Calculated here with MACE-MPA-0+D3(BJ) in MACE: mean nearest-neighbour distance and surface energy of 12 films that contain germanium, one row per crystal.

| crystal | crystal structure | film | mean nearest-neighbour distance (Å) | surface energy (J/m²) |
|---|---|---|---|---|
| GeN2(001) | Pa-3 | 11.7 Å | 1.6544 | 1.31 |
| Al2Ga2GeO8(001) | C2/m | 15.2 Å | 1.8317 | 1.51 |
| Ge2SnN4(010) | P2_1/m | 4.8 Å | 1.8455 | 1.75 |
| Ge3N4(0001) | P6_3/m | 6.2 Å | 1.7908 | 1.98 |
| MgGeO3(100) | C2/m | 5.3 Å | 1.8776 | 1.07 |
| GeS2(0001) | P3_221 | 9.2 Å | 2.1691 | 0.61 |
| MgGeN2(100) | Pna2_1 | 5.5 Å | 1.8483 | 1.99 |
| Cu2GeS3(010) | Cc | 5.7 Å | 2.2280 | 0.68 |
| SiGeO4(010) | Cmmm | 6.1 Å | 1.7947 | 1.21 |
| Cs2GeI6(111) | Fm-3m | 6.5 Å | 3.0709 | 0.15 |
| Ga2GeS(110) | I-42d | 11.9 Å | 2.3920 | 0.69 |
| Mg4SiGe(101) | P4/mmm | 7.2 Å | 2.6745 | 0.92 |

Crystals with a larger mean nearest-neighbour distance tend to have a lower surface energy, though not in every case. Compared with GeN2(001), MgGeN2(100) has a larger mean nearest-neighbour distance, 1.8483 Å against 1.6544 Å, and nevertheless a higher surface energy, 1.99 J/m² against 1.31 J/m². Cs2GeI6(111) has the largest mean nearest-neighbour distance of the set, 3.0709 Å, while the smallest mean nearest-neighbour distance is that of GeN2(001), 1.6544 Å.